The values of maximum atomic spin moment and defect formation energy shown here for 14 point defects in crystals that contain tin were obtained from calculations with PBE, run in the unnamed plane-wave code.

```
crystal        crystal structure                                       defect  max. spin moment of an atom (μB)  defect formation energy (eV)
HfZn2SnO6                     R3                 Hf vacancy, cell of 39 atoms                             0.388                        15.523
ZrHf2Si4SnO16               Immm   Si vacancy (site 2 of 2), cell of 23 atoms                             0.840                        11.852
Mg2SiSnN4                    I-4                 Si vacancy, cell of 39 atoms                             0.606                        11.298
Si3GeSn4O16                 Imm2   Sn vacancy (site 3 of 4), cell of 23 atoms                             0.475                        10.200
Cd2GeSnO6                     R3                 Sn vacancy, cell of 39 atoms                             0.317                         8.789
Zn2GeSnO6                     R3                 Sn vacancy, cell of 39 atoms                             0.335                         8.713
SiGeSnN4                      Pm   Sn vacancy (site 1 of 2), cell of 27 atoms                             0.684                         6.471
Cs2SnCl6                   Fm-3m                 Cs vacancy, cell of 35 atoms                             0.036                         5.569
LiInSnO4                  Pmc2_1                 Li vacancy, cell of 27 atoms                             0.466                         4.681
Cd2SnO4                     Pbam                 Cd vacancy, cell of 27 atoms                             0.256                         4.305
SnO2                    P4_2/nmc             F interstitial, cell of 25 atoms                             0.138                         1.310
Mn6SnBi                    P-6m2  Mn vacancy (12-fold site), cell of 23 atoms                             2.747                         0.537
Na2CoSnO4                   C2/m                 Co vacancy, cell of 31 atoms                             2.569                         0.521
TiSn3O8                     C222             F interstitial, cell of 37 atoms                             0.574                         0.317
```

The maximum atomic spin moment and the defect formation energy vary largely independently of one another across the table. The maximum atomic spin moment ranges from 0.036 μB for the Cs vacancy in Cs2SnCl6 to 2.747 μB for the Mn vacancy in Mn6SnBi.

The defects are neutral, and their energies are for atoms exchanged with the pure elements.